### Table of band gaps for crystals that contain oxygen

For 8 crystals that contain oxygen, I calculated the band gaps with TASK in GPAW, and the results are in the table below. The crystal structures were relaxed with PBEsol before these calculations. Keep in mind that the mean atomic mass comes from the formula, not from the calculations.

```json
[
  {"crystal": "Li2BiSbO6", "structure": "R3", "mean atomic mass (u)": 44.1, "band gap (eV)": 2.80},
  {"crystal": "Ba2HfTiO6", "structure": "Fm-3m", "mean atomic mass (u)": 59.7, "band gap (eV)": 3.35},
  {"crystal": "Mg4ZnCdO6", "structure": "P-3m1", "mean atomic mass (u)": 30.9, "band gap (eV)": 3.55},
  {"crystal": "ZrHfO4", "structure": "P-4m2", "mean atomic mass (u)": 55.6, "band gap (eV)": 5.47},
  {"crystal": "BaSrTi2O6", "structure": "R3m", "mean atomic mass (u)": 41.7, "band gap (eV)": 2.92},
  {"crystal": "ZnO", "structure": "wurtzite", "mean atomic mass (u)": 40.7, "band gap (eV)": 2.04},
  {"crystal": "MgZnO2", "structure": "R3m", "mean atomic mass (u)": 30.4, "band gap (eV)": 3.23},
  {"crystal": "HfTiPb2O6", "structure": "P4/mmm", "mean atomic mass (u)": 73.7, "band gap (eV)": 2.44}
]
```

The mean atomic mass and the band gap don't seem to be related in any clear way here. The largest band gap belongs to ZrHfO4 (5.47 eV), while ZnO has the smallest (2.04 eV).